### Results for tin vacancies, density of states near the Fermi level and defect formation energy

The table lists density of states near the Fermi level and defect formation energy for 21 tin vacancies, all calculated with PBE in the unnamed plane-wave code.

<table>
<tr><th>crystal</th><th>crystal structure</th><th>defect</th><th>DOS within 0.4 eV of the Fermi level (states/eV per atom)</th><th>defect formation energy (eV)</th></tr>
<tr><td>Zr5CuSn3</td><td>P6_3/mcm</td><td>Sn vacancy, cell of 35 atoms</td><td>0.899</td><td>3.812</td></tr>
<tr><td>GeSn</td><td>Pmma</td><td>Sn vacancy, cell of 31 atoms</td><td>0.270</td><td>1.605</td></tr>
<tr><td>Ge2Sn3</td><td>R-3m</td><td>Sn vacancy (next to 4 Sn), cell of 29 atoms</td><td>0.276</td><td>1.230</td></tr>
<tr><td>GeSn2C</td><td>R3m</td><td>Sn vacancy (3-fold site), cell of 27 atoms</td><td>0.286</td><td>2.004</td></tr>
<tr><td>AuPdSn8</td><td>C222</td><td>Sn vacancy (site 1 of 2), cell of 29 atoms</td><td>0.448</td><td>0.692</td></tr>
<tr><td>Si5Ge3Sn6</td><td>Cm</td><td>Sn vacancy (site 6 of 6), cell of 27 atoms</td><td>0.280</td><td>0.946</td></tr>
<tr><td>Co3Ag3Sn2</td><td>R-3m</td><td>Sn vacancy, cell of 31 atoms</td><td>0.903</td><td>1.913</td></tr>
<tr><td>CuAg5Sn2</td><td>Pmm2</td><td>Sn vacancy (site 1 of 2), cell of 31 atoms</td><td>0.304</td><td>1.108</td></tr>
<tr><td>Ni3Cu2AgSn2</td><td>Cmmm</td><td>Sn vacancy (site 1 of 2), cell of 31 atoms</td><td>0.559</td><td>1.790</td></tr>
<tr><td>Ge7Sn</td><td>Amm2</td><td>Sn vacancy, cell of 31 atoms</td><td>0.214</td><td>1.948</td></tr>
<tr><td>SiGe2Sn</td><td>Pm</td><td>Sn vacancy (site 1 of 3), cell of 23 atoms</td><td>0.281</td><td>1.992</td></tr>
<tr><td>Si2Ge5Sn</td><td>P3m1</td><td>Sn vacancy, cell of 31 atoms</td><td>0.241</td><td>1.560</td></tr>
<tr><td>SnGeSiC</td><td>R3m</td><td>Sn vacancy, cell of 27 atoms</td><td>0.251</td><td>3.359</td></tr>
<tr><td>Si4Ge3Sn</td><td>P3m1</td><td>Sn vacancy, cell of 31 atoms</td><td>0.219</td><td>1.334</td></tr>
<tr><td>Si2GeSnC2</td><td>P3m1</td><td>Sn vacancy, cell of 23 atoms</td><td>0.253</td><td>3.585</td></tr>
<tr><td>ZrSnTe4</td><td>–</td><td>Sn vacancy, sheet, cell of 35 atoms</td><td>0.352</td><td>1.298</td></tr>
<tr><td>Si2GeSn</td><td>R3m</td><td>Sn vacancy, cell of 51 atoms</td><td>0.172</td><td>1.294</td></tr>
<tr><td>Si3Sn</td><td>C2</td><td>Sn vacancy, cell of 31 atoms</td><td>0.222</td><td>2.275</td></tr>
<tr><td>Mg2Sn2As3</td><td>R3m</td><td>Sn vacancy (3-fold site), cell of 27 atoms</td><td>0.348</td><td>0.827</td></tr>
<tr><td>NiCu5Sn2</td><td>Pmm2</td><td>Sn vacancy (site 1 of 2), cell of 31 atoms</td><td>0.401</td><td>1.705</td></tr>
<tr><td>Sn</td><td>diamond</td><td>Sn vacancy, cell of 31 atoms</td><td>0.352</td><td>1.928</td></tr>
</table>

The Sn vacancy in Co3Ag3Sn2 has the highest density of states near the Fermi level of the set, 0.903 states/eV per atom, while the lowest density of states near the Fermi level is that of the Sn vacancy in Si2GeSn, 0.172 states/eV per atom. For this set, density of states near the Fermi level shows no obvious dependence on defect formation energy. Similar defect formation energy does not mean similar density of states near the Fermi level here. The Sn vacancy in Co3Ag3Sn2 (1.913 eV) and the Sn vacancy in Ge7Sn (1.948 eV) reach 0.903 states/eV per atom and 0.214 states/eV per atom respectively.

These are neutral defects, with energies given for exchange of atoms with the pure elements.